Computed density and mean nearest-neighbour distance of selected crystals of space group Fm-3m

For each of 16 crystals of space group Fm-3m, the table records the density and mean nearest-neighbour distance as calculated with SevenNet-l3i5 in SevenNet.

```
crystal	density (g/cm³)	mean nearest-neighbour distance (Å)
Ce2ZrCoO6	6.8	2.13
Na2TaNbO6	5.4	2.16
LaAl2FeO6	5.5	2.02
HfTiPb2O6	9.1	2.17
ScTaGe2O6	6.0	2.15
ScTaPb2S6	5.8	2.64
Cs2PtCl6	3.8	2.66
K2TaNbO6	5.6	2.18
Li2TaNbO6	5.1	2.15
Sr2FeTeO6	5.6	2.15
YF3	5.5	2.42
LaMg2NbO6	3.9	2.23
Ba2ZrSnO6	6.4	2.28
Ba2LaNbO6	5.9	2.27
SrCaSn2Se6	4.7	2.86
Fe3W	11.6	2.54
```

Of the crystals listed, SrCaSn2Se6 has the largest mean nearest-neighbour distance, at 2.86 Å, and LaAl2FeO6 the smallest, at 2.02 Å. Within this set, knowing the mean nearest-neighbour distance of a crystal says little about its density. With a mean nearest-neighbour distance of 2.16 Å, Na2TaNbO6 nearly matches HfTiPb2O6 (2.17 Å). Its density of 5.4 g/cm³, however, is clearly different from the 9.1 g/cm³ of HfTiPb2O6. In the series Li2TaNbO6 2.15 Å, Na2TaNbO6 2.16 Å, K2TaNbO6 2.18 Å, only one element changes, moving down a group, and the mean nearest-neighbour distance rises at each step.